The table gives work function and mean nearest-neighbour distance of 19 films with (010) faces that contain oxygen. These are calculated values, obtained with PBEsol in VASP 6.6.1.

```
crystal           crystal structure                     film  work function (eV)  mean nearest-neighbour distance (Å)
TaCrO4(010)                    Cmmm                   13.1 Å               5.213                                 1.94
Na3S2O4(010)                      –    8 Å, S at the surface               4.827                                 1.76
CdPdO3(010)                      Cc                    7.1 Å               6.238                                 1.96
RuWO4(010)                     Cmmm                   13.7 Å               5.341                                 1.95
WMoO4(010)                     Cmmm                    3.5 Å               5.593                                 1.95
PtRhO4(010)                    Cmmm                    6.4 Å               6.617                                 1.96
TaAsO(010)                   P2_1/c                   11.3 Å               4.557                                 2.16
Ta2Se2O3(010)                     –  13 Å, Se at the surface               4.395                                 2.11
Ag3O4(010)                        –    9 Å, O at the surface               6.138                                 2.00
TiRuO4(010)                    Cmmm                    6.6 Å               5.622                                 1.87
NaCoO2(010)                    Pmmn                    8.6 Å               3.366                                 1.98
Hf3W3Se2O10(010)                  –  10 Å, Se at the surface               4.056                                 2.06
Li2FeCoO4(010)                 C2/m                    4.2 Å               4.444                                 1.87
Si2As2O(010)                 Cmc2_1                    9.5 Å               4.826                                 1.94
MgCd3O4(010)                   Amm2                    4.3 Å               5.372                                 2.05
RhWS2O2(010)                   Cmmm                   16.0 Å               5.629                                 2.11
MgZn2CdO4(010)                 Amm2                    3.9 Å               5.672                                 1.94
RhIrO4(010)                    Cmmm                   12.7 Å               6.225                                 1.95
WMoO5(010)                     Amm2                    9.3 Å               3.996                                 1.86
```

The work function ranges from 3.366 eV for NaCoO2(010) to 6.617 eV for PtRhO4(010). In this table the work function and the mean nearest-neighbour distance show no clear relation. The 3 crystals that contain rhodium have a mean work function of 6.157 eV. The others average 4.979 eV.